Computed densities of states near the Fermi level across crystals that contain carbon

Calculated values of densities of states near the Fermi level are given for 8 crystals that contain carbon. The calculations used PBE in VASP. All structures were relaxed with PBEsol before these calculations. The mean atomic mass column follows directly from each formula and was not calculated.

| crystal | structure | DOS within 0.2 eV of the Fermi level (states/eV per atom) | mean atomic mass (u) |
|---|---|---|---|
| Hf5As4C | R-3m | 0.38 | 120 |
| HfTaNb2C4 | C2/m | 0.31 | 74 |
| ZrHfC2 | R-3m | 0.15 | 73 |
| Zr4TaC5 | I4/mmm | 0.20 | 61 |
| TiSn2C3 | P3m1 | 0.50 | 54 |
| Cr2C | P-3m1 | 0.73 | 39 |
| Ti4CN3 | Pmmm | 0.39 | 31 |
| VSiC2 | R3m | 0.52 | 26 |

Values of density of states near the Fermi level range from 0.15 states/eV per atom for ZrHfC2 to 0.73 states/eV per atom for Cr2C. On the whole, the density of states near the Fermi level falls as the mean atomic mass rises. For Hf5As4C and ZrHfC2 the order is different: Hf5As4C has the higher mean atomic mass (120 u versus 73 u), while its density of states near the Fermi level (0.38 states/eV per atom) is higher than that of ZrHfC2 (0.15 states/eV per atom). Splitting the table, the 3 crystals that contain hafnium give a mean density of states near the Fermi level of 0.28 states/eV per atom, and the rest give 0.47 states/eV per atom.